## Calculated net spin moment per atom, volume per atom and formation energy for crystals that contain phosphorus

Calculated net spin moment per atom, volume per atom and formation energy for 17 crystals that contain phosphorus (PBE+U, VASP). The mean atomic mass is not a calculated result but follows from the formula.

```
crystal     structure  net moment per atom (μB)  mean atomic mass (u)  volume per atom (Å³)  formation energy (eV/atom)
Gd3Pd20P6       Fm-3m                      0.74                    96                 16.05                       −0.72
VMn2P2O9         I4cm                      0.00                    26                 14.38                       −2.56
LiFePO4          Pnma                      0.00                    23                 10.75                       −2.49
Fe2P3O10       P2_1/m                      0.00                    24                 12.01                       −2.40
SrEuP2          P-62m                      1.75                    75                 28.01                       −1.08
Li2MnP2O8        C2/c                      0.23                    20                 11.69                       −2.51
GdZrCo12P7        P-6                      0.08                    56                 11.85                       −0.80
FeAgPO4        P2_1/c                      0.00                    37                 15.14                       −1.96
VFe3P4O16          Pm                      0.12                    25                 12.03                       −2.42
V3NiP4O16          Pm                      0.04                    25                 11.85                       −2.54
NaMnPO4          Pnma                      0.00                    25                 12.35                       −2.58
CsMn2P6O18        P-1                      0.33                    27                 15.39                       −2.60
SrGd2Tl2P4       Pnnm                      1.55                   104                 27.79                       −0.80
GdNi4P2      P4_2/mnm                      1.02                    65                 13.11                       −0.80
BaV2P4O14         P-1                      0.19                    28                 14.22                       −2.87
RbFe2P6O18        P-1                      0.04                    25                 14.91                       −2.53
Gd2Cu6P5       I4/mmm                      1.09                    65                 15.59                       −0.52
```

For the 11 entries that contain oxygen, the mean net spin moment per atom comes to 0.09 μB, against 1.04 μB for the others. There is a general tendency here for a larger net spin moment per atom to go with a higher mean atomic mass. Li2MnP2O8 goes against this: its net spin moment per atom is larger than that of FeAgPO4 (0.23 μB against 0.00 μB), yet its mean atomic mass of 20 u is lower than the 37 u of FeAgPO4. These calculations do not show whether all of these crystals can be made. Some exist only on paper.